For 12 crystals of space group Ccce, the density and lattice parameter a were calculated at the PET-OMAD-S level using UPET 0.3.1. The results are collected in the following table. The mean atomic mass is not a result of the calculations. It follows directly from the chemical formula.

```
crystal  mean atomic mass (u)  density (g/cm³)   a (Å)
ZnPb4                  178.84           10.551  6.7898
AuBi4                  206.58           11.870  6.7171
PdPb4                  187.04           11.478  6.6960
AuSn4                  134.36            8.998  6.5175
PtSn4                  133.98            9.505  6.4274
In4Au                  131.25            9.049  6.3407
La2WO6                  61.96            6.615  5.8648
PtSi4                   61.48            6.745  5.5521
Al4Cu                   34.29            3.431  5.5056
PdSi4                   43.75            4.830  5.4857
Al4Pt                   60.60            5.806  5.4563
Y2WO6                   50.85            6.690  5.4147
```

- The largest lattice parameter a in the table belongs to ZnPb4, with 6.7898 Å. The smallest belongs to Y2WO6, with 5.4147 Å.
- Crystals with a higher mean atomic mass tend to have a larger lattice parameter a as well.
- Compare Al4Pt and Al4Cu: the mean atomic mass is 60.60 u for Al4Pt and 34.29 u for Al4Cu, so Al4Pt has the higher mean atomic mass. Its lattice parameter a, however, is smaller: 5.4563 Å against 5.5056 Å.